Calculations with SevenNet-l3i5 in SevenNet 0.13.0 gave density and volume per atom for 12 crystals of space group Cm that contain oxygen. The results are listed below. Unlike the other values, the mean atomic mass is fixed by the formula.

```
crystal	mean atomic mass (u)	density (g/cm³)	volume per atom (Å³)
ZrSi3O8	25	3.9	10.738
Rb6AlGaO6	50	4.0	20.796
AlGaO3	29	4.7	10.296
Mg2Zn3CdO6	38	4.8	13.052
AlGa3O6	33	5.2	10.563
HfTiNbVO8	42	5.3	12.977
MgZnCd3O5	51	5.6	15.019
LaScTaNbO8	49	5.8	14.009
Ba3SrSn2O8	62	6.1	16.727
LuGa2InO6	53	7.0	12.452
Ta2O5	63	7.9	13.218
MgHg7O8	97	9.4	17.265
```

- The volume per atom is largest for Rb6AlGaO6 (20.796 Å³) and smallest for AlGaO3 (10.296 Å³).
- Where the mean atomic mass is higher, the volume per atom is mostly larger too.
- Ta2O5 does not follow this. Its mean atomic mass is higher than that of Rb6AlGaO6, 63 u against 50 u. Yet its volume per atom is smaller: 13.218 Å³ against 20.796 Å³.
- The mean atomic mass is almost equal for Rb6AlGaO6 (50 u) and MgZnCd3O5 (51 u). The volume per atom is not: 20.796 Å³ for Rb6AlGaO6, 15.019 Å³ for MgZnCd3O5.

Limitation: the calculations do not establish that each crystal can be made. Some are purely hypothetical.